## Computed maximum zone-centre phonon frequency without LO shift, mean nearest-neighbour distance and minimum optical phonon frequency for a set of crystals of space group R-3m

The table lists the maximum zone-centre phonon frequency without LO shift, mean nearest-neighbour distance and minimum optical phonon frequency of 19 crystals of space group R-3m, calculated with LDA in the unnamed plane-wave code. The values of mean atomic mass were taken from the formulas and were not part of the computed results.

| crystal | max. phonon at Γ, no LO shift (cm⁻¹) | mean nearest-neighbour distance (Å) | mean atomic mass (u) | min. optical phonon at Γ (cm⁻¹) |
|---|---|---|---|---|
| ScAlN2 | 699 | 2.0919 | 24.99 | 223.69 |
| CdCN2 | 2055 | 1.5006 | 38.11 | 202.17 |
| YTaC2 | 688 | 2.2784 | 73.47 | 148.10 |
| TiWC2 | 734 | 2.1378 | 63.93 | 135.37 |
| GaCuO2 | 732 | 1.8551 | 41.32 | 135.23 |
| ZrWC2 | 686 | 2.2039 | 74.77 | 117.94 |
| LaCuO2 | 675 | 1.9256 | 58.61 | 117.56 |
| TiCu | 259 | 2.6113 | 55.71 | 112.52 |
| HfWC2 | 716 | 2.1964 | 96.59 | 103.33 |
| MnNiS2 | 299 | 2.3450 | 44.44 | 97.90 |
| MgSc4Al2Cd | 289 | 2.9146 | 46.31 | 89.43 |
| LaCo2Ge | 288 | 2.4469 | 82.35 | 80.28 |
| Y2ScGaN4 | 616 | 2.2561 | 43.56 | 80.23 |
| Zr5Si2C3 | 620 | 2.3788 | 54.83 | 76.41 |
| GaS | 364 | 2.3122 | 50.89 | 73.03 |
| HgPbS2 | 242 | 2.7700 | 117.98 | 60.08 |
| CdPbTe2 | 116 | 3.0317 | 143.70 | 59.89 |
| Cu4Pt | 268 | 2.4901 | 89.85 | 57.59 |
| Tl4C3 | 454 | 2.2835 | 121.94 | 32.44 |

The maximum zone-centre phonon frequency without LO shift was highest for CdCN2 (2055 cm⁻¹) and lowest for CdPbTe2 (116 cm⁻¹). The mean nearest-neighbour distance tended to be smaller where the maximum zone-centre phonon frequency without LO shift was higher, with some exceptions. The trend was broken by HfWC2 and LaCuO2: although the maximum zone-centre phonon frequency without LO shift was higher for HfWC2 (716 cm⁻¹) than for LaCuO2 (675 cm⁻¹), the mean nearest-neighbour distance of HfWC2 was larger, at 2.1964 Å against 1.9256 Å. MgSc4Al2Cd and TiCu were also an exception: MgSc4Al2Cd had the higher maximum zone-centre phonon frequency without LO shift (289 cm⁻¹ against 259 cm⁻¹), yet its mean nearest-neighbour distance was larger than that of TiCu (2.9146 Å against 2.6113 Å). The 3 crystals that contain nitrogen had a mean maximum zone-centre phonon frequency without LO shift of 1123 cm⁻¹, compared with 464 cm⁻¹ for the remainder. Replacing one element by the next one down its group did not shift the maximum zone-centre phonon frequency without LO shift in a consistent direction: TiWC2 734 cm⁻¹, ZrWC2 686 cm⁻¹, HfWC2 716 cm⁻¹.